Calculated Young's modulus and Poisson's ratio, crystals of three elements

The following table holds Young's modulus and Poisson's ratio of 10 crystals of three elements, as computed with PET-OMAD-S in UPET. We take the mean atomic mass from the formula, not from the calculations.

```
crystal            mean atomic mass (u)  Young's modulus (GPa)  Poisson's ratio
Sn5Te4Se (I4/mmm)                118.29                   56.2           0.2978
Sn3PbSe4 (Pm-3m)                 109.90                   57.0           0.3043
Ti3RuOs2 (P-3m1)                 104.19                  292.4           0.2827
AgBiS2 (R-3m)                     95.24                   54.3           0.3645
CsLiTe (P4/nmm)                   89.15                   20.4           0.2881
Ga2InAs3 (Imm2)                   79.84                   77.6           0.2796
Sc2AsP (P4/mmm)                   48.95                  136.6           0.2479
NbVC2 (R3m)                       41.97                  157.1           0.3714
K4Cl3F (Pm-3m)                    35.22                   28.2           0.2683
LiNbO3 (P4/mbm)                   29.57                  232.2           0.2349
```

The Young's modulus is highest for Ti3RuOs2 (292.4 GPa) and lowest for CsLiTe (20.4 GPa). The Poisson's ratio does not follow the Young's modulus in any clear way here.